This covers 13 crystals that contain arsenic. The Young's modulus, density, formation energy and bulk modulus in the table were all obtained from PET-OMat-S+D3(BJ) calculations in UPET 0.3.1.

| crystal | structure | Young's modulus (GPa) | density (g/cm³) | formation energy (eV/atom) | bulk modulus (GPa) |
|---|---|---|---|---|---|
| AlGa4AsP4 | Cm | 119.2 | 4.1 | -0.41 | 80 |
| Al4GaIn3As2P6 | Pm | 96.3 | 3.9 | -0.35 | 73 |
| Bi4AsTe2Se2Br | Cm | 38.0 | 7.6 | -0.27 | 30 |
| Al2In4As3P3 | Cm | 80.8 | 4.6 | -0.26 | 64 |
| AlGa2SbAs2 | P1 | 90.5 | 4.9 | -0.23 | 62 |
| Ga3SbAsP | Cm | 93.1 | 5.1 | -0.23 | 63 |
| Al7InSb4As2P2 | Cm | 82.1 | 4.1 | -0.21 | 63 |
| GaInAs2 | P3m1 | 76.0 | 5.4 | -0.19 | 61 |
| Ga4Sb2AsP | I-42m | 89.5 | 5.2 | -0.17 | 60 |
| InAs | zinc blende | 66.6 | 5.5 | -0.17 | 54 |
| As4Se3S3 | Cm | 49.8 | 4.8 | -0.16 | 30 |
| Al2Ga2In2Sb5As | Pm | 64.3 | 5.1 | -0.07 | 49 |
| AlIn3Sb3As | R3m | 56.7 | 5.3 | -0.07 | 48 |

Of all the crystals listed, Bi4AsTe2Se2Br has the highest density and Al4GaIn3As2P6 the lowest density: 7.6 g/cm³ and 3.9 g/cm³, respectively. Going up in bulk modulus, the density mostly goes down: a higher bulk modulus tends to come with a lower density. A case that breaks the pattern is GaInAs2. Its bulk modulus is higher than that of As4Se3S3 (61 GPa vs. 30 GPa), and still its density is higher, 5.4 g/cm³ against 4.8 g/cm³ for As4Se3S3. Averaged over the 7 crystals that contain aluminium, the density is 4.6 g/cm³, compared with 5.6 g/cm³ for the others.